**Computed electron affinity, ionisation energy and mean nearest-neighbour distance for films with (110) faces**

Listed below are the electron affinity, ionisation energy and mean nearest-neighbour distance of 9 films with (110) faces, as calculated with HSE06 in the unnamed plane-wave code.

| crystal | crystal structure | film | electron affinity (eV) | ionisation energy (eV) | mean nearest-neighbour distance (Å) |
|---|---|---|---|---|---|
| ZnMoO4(110) | P2/c | 7.2 Å | 4.95 | 9.0 | 1.7932 |
| TiO2(110) | Pbcn | 7.0 Å | 4.00 | 8.6 | 1.8132 |
| HfCu2Se3(110) | C2/m | 11.2 Å | 4.23 | 6.0 | 2.4129 |
| HgZnTe2(110) | I-42d | 13.4 Å | 3.90 | 5.5 | 2.6738 |
| MgZnTe2(110) | I-42d | 20.0 Å | 3.17 | 6.0 | 2.6763 |
| MgHgTe2(110) | I-42d | 6.8 Å | 3.53 | 5.8 | 2.7567 |
| GeSn4Te5(110) | I4 | 13.9 Å | 3.44 | 4.6 | 2.9120 |
| Sr2MgSb2(110) | Cmc2_1 | 9.2 Å | 2.14 | 3.4 | 2.9593 |
| Cs4TlCl5(110) | I4 | 22.7 Å | 0.68 | 5.6 | 3.3072 |

Of all entries, Cs4TlCl5(110) has the largest mean nearest-neighbour distance (3.3072 Å) and ZnMoO4(110) the smallest (1.7932 Å). Sorting by electron affinity brings out a trend: the mean nearest-neighbour distance is mostly smaller where the electron affinity is larger, even if not in every case. Against this tendency, HfCu2Se3(110) has a larger electron affinity than TiO2(110) (4.23 eV against 4.00 eV) but a larger mean nearest-neighbour distance (2.4129 Å against 1.8132 Å).